Density and effective hole mass across crystals of four elements

For 16 crystals of four elements we calculated the density and effective hole mass with PBEsol in VASP 6.6.1, and the table collects those values. Calculations of this kind do not show whether all of these crystals can be made, and some of them exist only on paper.

| crystal | structure | density (g/cm³) | hole mass (mₑ) |
|---|---|---|---|
| ZrTiNi2Sn2 | P-4m2 | 7.7 | 0.77 |
| Si2Ge3SnN8 | Pm | 4.8 | 1.42 |
| ZnCu2GeS4 | I-4 | 4.5 | 0.33 |
| Sc5Al2InN8 | Cmm2 | 4.9 | 0.49 |
| Ba2SeSO6 | Pm | 4.9 | 2.71 |
| Li2TiSiO5 | P4/nmm | 3.1 | 1.50 |
| AlGa2InSe6 | Cm | 5.4 | 0.83 |
| AlGa3As3P | Amm2 | 4.6 | 0.15 |
| BaLiCuO2 | Imma | 5.0 | 0.87 |
| Y4Sc3InN8 | P2/m | 5.8 | 0.43 |
| Y2SnPbO6 | R32 | 6.6 | 2.65 |
| Li4Zn4Sb3P | P-43m | 4.9 | 0.11 |
| Ga2InAsP2 | P3m1 | 4.8 | 0.12 |
| LuZrNO2 | Pmma | 7.6 | 0.51 |
| Cd6TeSe3S2 | Cm | 5.5 | 0.17 |
| Ba3CaNb2O9 | P6_3/mmc | 5.6 | 2.57 |

For effective hole mass, the two ends are Ba2SeSO6 at 2.71 mₑ and Li4Zn4Sb3P at 0.11 mₑ. Knowing the density of a crystal in this table doesn't really tell you much about its effective hole mass. The 3 crystals that contain barium have a mean effective hole mass of 2.05 mₑ, and the rest have one of 0.73 mₑ.